The table below lists the minimum optical phonon frequency, maximum zone-centre phonon frequency without LO shift and density of 10 crystals that contain zirconium, calculated with PET-OMAD-S in UPET. The mean atomic mass follows from the formula of each crystal, so it is not a calculated result.

\begin{tabular}{lrrrr}
\hline
crystal & mean atomic mass (u) & min. optical phonon at Γ (cm⁻¹) & max. phonon at Γ, no LO shift (cm⁻¹) & density (g/cm³) \\
\hline
Zr5HfTi4Si6 (Amm2) & 62 & 71.8 & 364.0 & 6.06 \\
ZrSiC2 (Pm) & 36 & 64.3 & 844.7 & 4.79 \\
Zr2HfNbSi4 (Pmmm) & 71 & -67.7 & 355.8 & 6.97 \\
ZrTaW2N4 (R-3m) & 87 & -96.4 & 590.1 & 13.78 \\
Zr3HfSi4 (Pmmm) & 71 & -59.1 & 346.1 & 6.75 \\
ZrHfO4 (Cmmm) & 56 & 25.5 & 761.5 & 7.37 \\
BaSrZr2S6 (P-6m2) & 60 & -98.8 & 371.4 & 4.17 \\
SrZrSi2Ge2 (Imm2) & 63 & 32.4 & 420.5 & 5.11 \\
ZrIr2 (cubic Laves) & 159 & -90.0 & 265.1 & 15.94 \\
ZrNbC2 (R-3m) & 52 & 169.3 & 666.7 & 7.34 \\
\hline
\end{tabular}

Of all crystals in the table, ZrSiC2 has the highest maximum zone-centre phonon frequency without LO shift (844.7 cm⁻¹), and ZrIr2 has the lowest maximum zone-centre phonon frequency without LO shift (265.1 cm⁻¹). In most cases, the crystals whose maximum zone-centre phonon frequency without LO shift is higher are those whose mean atomic mass is lower. ZrTaW2N4 and Zr5HfTi4Si6 go against this tendency. The maximum zone-centre phonon frequency without LO shift is 590.1 cm⁻¹ for ZrTaW2N4 and 364.0 cm⁻¹ for Zr5HfTi4Si6, so it is higher for ZrTaW2N4, but the mean atomic mass of ZrTaW2N4 is higher: 87 u compared with 62 u. Look for negative values among the phonon frequencies below. Each one marks an imaginary frequency, and this means the structure is not stable as it stands.